For 11 point defects in crystals that contain gallium, the change in volume per atom and distance to the site's neighbours were calculated with r2SCAN, using VASP, and are collected in the table that follows.

```
crystal        crystal structure                      defect  change in volume (%)  mean distance to neighbours (Å)
AlGaCu2O4                  P-3m1                      25% Mg                   2.6                            1.999
Ga2InAs3                    Pmm2                     16.7% C                  -9.4                            2.091
Al3Ga3As2PN3                P31m  Zn-doped, cell of 36 atoms                  -0.5                            2.250
Al3Ga2P5                      Cm                    11.1% Zn                  -0.2                            2.362
Ga2SbAs                      R3m   P-doped, cell of 32 atoms                  -2.3                            2.407
GaAs                 zinc blende                    12.5% Ge                   1.8                            2.511
Al3Ga3SbAs3P2               P31m  Sn-doped, cell of 36 atoms                   1.8                            2.660
GaSb                 zinc blende                    12.5% Ta                   2.3                            2.722
Al2Ga3Sb5                     Cm                    11.1% Mg                   0.9                            2.758
ZrGa2                       Cmmm                    8.33% Hf                  -0.3                            2.935
GaIn3Br3                   Pm-3m  Al-doped, cell of 28 atoms                   0.2                            2.974
```

The distance to the site's neighbours is largest for Al-doped GaIn3Br3, which reaches 2.974 Å, and smallest for AlGaCu2O4 with 25% Mg, which has 1.999 Å. In this table, the change in volume per atom and the distance to the site's neighbours show no clear relation to each other.